Summary of substitution energy and density of states near the Fermi level across manganese-doped crystals

Below are substitution energy and density of states near the Fermi level of 19 manganese-doped crystals. All values come from r2SCAN+rVV10 calculations run in the unnamed plane-wave code.

```
crystal    crystal structure                                                              defect  substitution energy (eV)  DOS within 0.4 eV of the Fermi level (states/eV per atom)
SnO                   P4/nmm                                          Mn-doped, cell of 32 atoms                    -0.379                                                       0.03
RuSi               CsCl type                                          Mn-doped, cell of 32 atoms                     0.681                                                       0.13
MoSi2                 I4/mmm                                          Mn-doped, cell of 27 atoms                     1.292                                                       0.14
Ge2Sb2Te5              P-3m1                                          Mn-doped, cell of 36 atoms                    -0.739                                                       0.21
WB2                 P6_3/mmc                                          Mn-doped, cell of 48 atoms                     0.682                                                       0.26
ZrRu               CsCl type                                          Mn-doped, cell of 32 atoms                     0.937                                                       0.28
TiSe2              CdI2 type                                          Mn-doped, cell of 27 atoms                     2.035                                                       0.30
NbMoN2                 P-6m2                                          Mn-doped, cell of 36 atoms                    -1.758                                                       0.36
V2AuPdS4               P-3m1                                          Mn-doped, cell of 32 atoms                     1.898                                                       0.40
Ti3VAl2C2               P3m1                                          Mn-doped, cell of 32 atoms                     1.426                                                       0.41
IrO2                P4_2/mnm                                          Mn-doped, cell of 24 atoms                    -3.047                                                       0.42
Al4Ni3Rh              P4/mmm                                          Mn-doped, cell of 32 atoms                     1.131                                                       0.46
TiCr2            cubic Laves                                          Mn-doped, cell of 24 atoms                    -0.363                                                       0.58
FeNi3             Cu3Au type                                          Mn-doped, cell of 32 atoms                     0.162                                                       0.61
Nb4WMo3               P4/mmm                                          Mn-doped, cell of 32 atoms                     0.537                                                       0.66
Cr23C6                 Fm-3m                                          Mn-doped, cell of 29 atoms                     0.072                                                       0.80
Nb2W                   P-3m1  Mn-doped, +1% biaxial strain in the (0001) plane, cell of 27 atoms                     0.732                                                       0.82
Ti                    P6/mmm                                          Mn-doped, cell of 36 atoms                     0.528                                                       1.05
Ni3Pt             Cu3Au type                                          Mn-doped, cell of 32 atoms                    -0.937                                                       1.07
```

No clear link between the density of states near the Fermi level and the substitution energy is visible here. The substitution energy ranges from -3.047 eV for Mn-doped IrO2 to 2.035 eV for Mn-doped TiSe2.

All defects are taken as neutral. Energies refer to exchange of atoms with the pure elements.